Listed here are 9 crystals that contain antimony together with their formation energy, transverse speed of sound and minimum optical phonon frequency, each obtained from a MACE-MPA-0 calculation in MACE.

```
crystal,structure,formation energy (eV/atom),transverse speed of sound (km/s),min. optical phonon at Γ (cm⁻¹)
ScSbO4,Cmmm,-2.4995,4.024,127
LaLuBiSb,R3m,-1.0256,1.901,90
Ni2SbAs,P-6m2,-0.2519,2.473,117
Ga4InSb5,I-4,-0.1504,2.109,64
In6Sb5As,Cm,-0.1317,1.788,35
GaIn2Sb3,I-4m2,-0.1258,1.912,45
Al2BSb2As,Cm,0.0036,2.482,75
In2SbP,R-3m,0.0184,1.856,57
Al2GaB3Sb6,P3m1,0.2523,2.283,32
```

Crystals with a higher minimum optical phonon frequency mostly have a lower formation energy. For Al2BSb2As (minimum optical phonon frequency 75 cm⁻¹, formation energy 0.0036 eV/atom) and In6Sb5As (minimum optical phonon frequency 35 cm⁻¹, formation energy −0.1317 eV/atom), the tendency fails: the higher minimum optical phonon frequency belongs to Al2BSb2As, yet its formation energy is higher. The minimum optical phonon frequency ranges from 32 cm⁻¹ for Al2GaB3Sb6 to 127 cm⁻¹ for ScSbO4.